For 9 crystals that contain molybdenum, the net spin moment per atom and density of states near the Fermi level given here were calculated with PBE, using GPAW.

| crystal | structure | net moment per atom (μB) | DOS within 0.2 eV of the Fermi level (states/eV per atom) |
|---|---|---|---|
| Ti2FeMo | P2/m | 0.090 | 1.13 |
| Sr2TiMoS6 | I4/m | 0.100 | 0.45 |
| CrMoSe6 | Fm-3m | 0.199 | 1.01 |
| KMoAsCl2 | P-6m2 | 0.245 | 0.19 |
| AlCu2Mo | F-43m | 0.356 | 0.81 |
| Al2Fe3Mo3C2 | P-4m2 | 0.508 | 0.82 |
| Cr2MoSn6 | C222 | 0.564 | 0.74 |
| AlCo6Mo | P-6m2 | 0.615 | 1.12 |
| GaFe3Mo3Ge | Pm | 0.777 | 0.70 |

Among the crystals listed, Ti2FeMo has the highest density of states near the Fermi level, at 1.13 states/eV per atom, and KMoAsCl2 the lowest, at 0.19 states/eV per atom. Within this table, the net spin moment per atom and the density of states near the Fermi level show no clear relation to each other.